**Layer spacing and mean nearest-neighbour distance of sheets that contain selenium**

This table holds calculated layer spacing and mean nearest-neighbour distance for 9 sheets that contain selenium. The method was r2SCAN+D3(BJ), and the program was VASP.

```
crystal                        form  layer spacing (Å)  mean nearest-neighbour distance (Å)
Sb2Te2Se                   3 layers             10.082                               2.9500
ScSbTe2Se                  2 layers             10.042                               2.8531
SnSe2       turned 180°, Se over Se              7.033                               2.7107
HgPbSe2                    3 layers              8.095                               2.7047
TiSn2Se3S3                 2 layers              6.064                               2.5271
HfPt3Se5S3                 2 layers              5.736                               2.4602
TiSeS                      3 layers              5.915                               2.4578
NbGaSe2S2                  2 layers              5.971                               2.3941
VAgP2Se6                   2 layers              6.710                               2.2860
```

Mean nearest-neighbour distance and layer spacing tend to rise together in this table. An exception is HfPt3Se5S3. Its mean nearest-neighbour distance, 2.4602 Å, is larger than that of VAgP2Se6, 2.2860 Å, but its layer spacing, 5.736 Å, is smaller than the 6.710 Å of VAgP2Se6. Mean nearest-neighbour distance ranges from 2.2860 Å for VAgP2Se6 to 2.9500 Å for Sb2Te2Se.